**The band gaps of crystals of space group P4mm**

In this table you will find 6 crystals of space group P4mm. I computed their band gaps with HSE06, running VASP. These values rest on structures that had already been relaxed, using r2SCAN+rVV10 rather than the present method. I have included the mean atomic mass, but it was not calculated in the same sense as the other columns. It comes from the formula alone.

```
crystal     band gap (eV)  mean atomic mass (u)
ZnGeO2               0.00                 42.50
Pb2SeS               0.64                131.36
MgCdSn2O4            1.72                 54.77
SrPbO2               1.99                 81.70
Zn2GeSn3O6           2.00                 54.63
LaFeO3               3.63                 48.55
```

I can make out no clear relation between band gap and mean atomic mass in this table. The band gap ranges from 0.00 eV for ZnGeO2 up to 3.63 eV for LaFeO3.